The table lists the band gap and mean nearest-neighbour distance of 10 crystals of three elements. All values were calculated with TPSS in VASP 6.6.1.

```
crystal   structure  band gap (eV)  mean nearest-neighbour distance (Å)
AlPN2           R3m            0.4                                1.831
WSi2C3         P3m1            0.0                                1.910
TaSi2C3        P3m1            0.0                                1.934
Ni4Si3Ge     P2_1/m            0.0                                2.290
Tl3AsS3         R3m            1.0                                2.615
GeSnS2           Cm            0.2                                2.634
MgCd4Se5        R3m            0.9                                2.653
ZnCd5Te6         R3            0.9                                2.778
Sn2SeS         R-3m            0.0                                2.940
CsHgSe         Cmcm            0.0                                3.145
```

CsHgSe shows the largest mean nearest-neighbour distance in the table, with 3.145 Å. AlPN2 lies at the other end, with 1.831 Å. Within this table, the band gap and the mean nearest-neighbour distance show no evident correlation.